### Mean nearest-neighbour distance and formation energy for a set of crystals of space group Cm that contain nitrogen

In the table below, 15 crystals of space group Cm that contain nitrogen are listed together with their mean nearest-neighbour distance and formation energy, which were calculated with PET-OMat-S using UPET.

<table>
<tr><th>crystal</th><th>mean nearest-neighbour distance (Å)</th><th>formation energy (eV/atom)</th></tr>
<tr><td>AlGa3PN3</td><td>2.03</td><td>-0.476</td></tr>
<tr><td>W3Mo5N8</td><td>2.17</td><td>-0.418</td></tr>
<tr><td>TaNb5CN2</td><td>2.18</td><td>-0.756</td></tr>
<tr><td>In2PN</td><td>2.29</td><td>-0.006</td></tr>
<tr><td>Sc3B5N8</td><td>1.59</td><td>-1.069</td></tr>
<tr><td>TiCrCN</td><td>2.06</td><td>-0.747</td></tr>
<tr><td>Hf2Ti3MoN6</td><td>2.13</td><td>-1.543</td></tr>
<tr><td>B4AsN3</td><td>1.63</td><td>-0.376</td></tr>
<tr><td>Zr8C3N5</td><td>2.29</td><td>-1.518</td></tr>
<tr><td>W2P3N</td><td>2.05</td><td>-0.173</td></tr>
<tr><td>YScC3N6</td><td>1.42</td><td>-0.815</td></tr>
<tr><td>Al2InN3</td><td>1.94</td><td>-0.874</td></tr>
<tr><td>Ga2B3P2N3</td><td>1.73</td><td>-0.338</td></tr>
<tr><td>AlIn3N4</td><td>2.04</td><td>-0.276</td></tr>
<tr><td>Zr2Ti3MoN6</td><td>2.13</td><td>-1.512</td></tr>
</table>

The formation energy ranges from -1.543 eV/atom for Hf2Ti3MoN6 to -0.006 eV/atom for In2PN. No consistent connection is found between the formation energy and the mean nearest-neighbour distance of the crystals listed. The mean formation energy is -1.267 eV/atom among the 3 crystals that contain titanium and -0.591 eV/atom among those that do not.